This table lists the density and volume per atom of 15 crystals that contain arsenic, calculated with r2SCAN in VASP. Mean atomic masses are included for reference. They follow from the formula of each crystal.

| crystal | structure | mean atomic mass (u) | density (g/cm³) | volume per atom (Å³) |
|---|---|---|---|---|
| AlAs | zinc blende | 51 | 3.70 | 22.9 |
| AlBAs2 | R3m | 47 | 4.26 | 18.3 |
| Ga3BAs4 | Cm | 65 | 5.32 | 20.3 |
| GaAs | P6_3/mmc | 72 | 5.32 | 22.6 |
| Ga3InAs4 | P-4m2 | 78 | 5.37 | 24.1 |
| Ga2InAs3 | P3m1 | 80 | 5.38 | 24.6 |
| In4Sb3As | Pmm2 | 112 | 5.58 | 33.5 |
| InAs | P6_3/mmc | 95 | 5.71 | 27.6 |
| As2Se | I4_1/amd | 76 | 5.87 | 21.6 |
| GaAs | rock salt | 72 | 6.35 | 18.9 |
| GaAs | P4/mmm | 72 | 6.36 | 18.9 |
| InAs | rock salt | 95 | 6.85 | 23.0 |
| In3As | Cu3Au type | 105 | 7.01 | 24.8 |
| AgAs | rock salt | 91 | 7.74 | 19.6 |
| TaAs | P6/mmm | 128 | 10.61 | 20.0 |

The density ranges from 3.70 g/cm³ for AlAs to 10.61 g/cm³ for TaAs. As a tendency, the density is higher for crystals whose mean atomic mass is higher. Ga2InAs3 and GaAs (rock salt) run against the tendency: with a mean atomic mass of 80 u against 72 u, Ga2InAs3 has the higher mean atomic mass, whereas its density, 5.38 g/cm³ against 6.35 g/cm³, is lower. Although its atoms are heavier, Ga2InAs3 is the less dense of the two, because they take up more room: 24.6 Å³ per atom against 18.9 Å³ for GaAs (rock salt).